Calculated density, lattice parameter c and volume per atom of crystals of the CdI2 type

We calculated the density, lattice parameter c and volume per atom for 10 crystals of the CdI2 type with WC in SIESTA, and the results are listed below. You do not need a calculation for the mean atomic mass: it comes straight from the formula.

\begin{tabular}{lrrrr}
\hline
crystal & mean atomic mass (u) & density (g/cm³) & c (Å) & volume per atom (Å³) \\
\hline
BaPb2 & 183.9 & 8.3 & 5.2402 & 36.642 \\
PdTe2 & 120.5 & 8.2 & 5.1219 & 24.500 \\
In2Cu & 97.7 & 8.0 & 6.4440 & 20.252 \\
SrGe2 & 77.6 & 5.1 & 5.0818 & 25.193 \\
GaSi2 & 42.0 & 4.4 & 7.3281 & 15.995 \\
BaSi2 & 64.5 & 4.3 & 5.2285 & 24.931 \\
NaGe2 & 56.1 & 3.9 & 5.0249 & 23.758 \\
SrSi2 & 47.9 & 3.4 & 5.0476 & 23.093 \\
CaSi2 & 32.1 & 2.5 & 4.8249 & 21.064 \\
MgSi2 & 26.8 & 2.3 & 4.8930 & 19.383 \\
\hline
\end{tabular}

As a general tendency, the lattice parameter c is larger where the density is higher. PdTe2 and GaSi2 go against this. With 8.2 g/cm³, PdTe2 has the higher density (for GaSi2 it is 4.4 g/cm³), but the lattice parameter c of PdTe2, 5.1219 Å, is smaller than that of GaSi2, 7.3281 Å. For MgSi2 4.8930 Å, CaSi2 4.8249 Å, SrSi2 5.0476 Å, BaSi2 5.2285 Å, where one element moves down its group and the rest stays the same, the lattice parameter c does not follow a single direction. The largest lattice parameter c belongs to GaSi2 (7.3281 Å), and the smallest to CaSi2 (4.8249 Å).